Ionisation energy and minimum direct gap of films with (010) faces that contain oxygen

For 9 films with (010) faces that contain oxygen, the ionisation energy and minimum direct gap were calculated with LDA using CP2K, and the results are collected in the table below. The crystal structures were relaxed beforehand with PBEsol, a different method from the one used for the values here.

| crystal | crystal structure | film | ionisation energy (eV) | minimum direct gap (eV) |
|---|---|---|---|---|
| ScIn2Cu3O6(010) | C2/m | 14.8 Å | 4.744 | 0.619 |
| AlHO2(010) | Pnma | 7.1 Å | 6.789 | 3.884 |
| ZrO2(010) | P2_1/c | 7.8 Å | 3.977 | 2.189 |
| NaSc2AgO4(010) | C2/m | 8.0 Å | 5.151 | 2.736 |
| La2ScInO6(010) | P2_1/c | 5.7 Å | 5.230 | 2.860 |
| LaYSc2O6(010) | Cm | 6.9 Å | 4.770 | 2.763 |
| ScAlCu2O4(010) | C2/m | 4.5 Å | 4.706 | 1.794 |
| Mg2ZnO3(010) | Immm | 6.3 Å | 5.306 | 2.326 |
| TiO2(010) | P2_1/c | 4.9 Å | 7.011 | 2.789 |

As a rule, though not without exceptions, the crystals with a larger minimum direct gap are also those with a higher ionisation energy. ZrO2(010) and ScIn2Cu3O6(010) illustrate an exception: the minimum direct gap of ZrO2(010) (2.189 eV) is larger than that of ScIn2Cu3O6(010) (0.619 eV), but the ionisation energy of ZrO2(010) (3.977 eV) is lower than that of ScIn2Cu3O6(010) (4.744 eV). Another exception is found in LaYSc2O6(010) and Mg2ZnO3(010). Although LaYSc2O6(010) has the larger minimum direct gap, at 2.763 eV compared with 2.326 eV, its ionisation energy is lower, being 4.770 eV against 5.306 eV for Mg2ZnO3(010). The largest minimum direct gap in the table belongs to AlHO2(010) (3.884 eV). The smallest minimum direct gap belongs to ScIn2Cu3O6(010) (0.619 eV).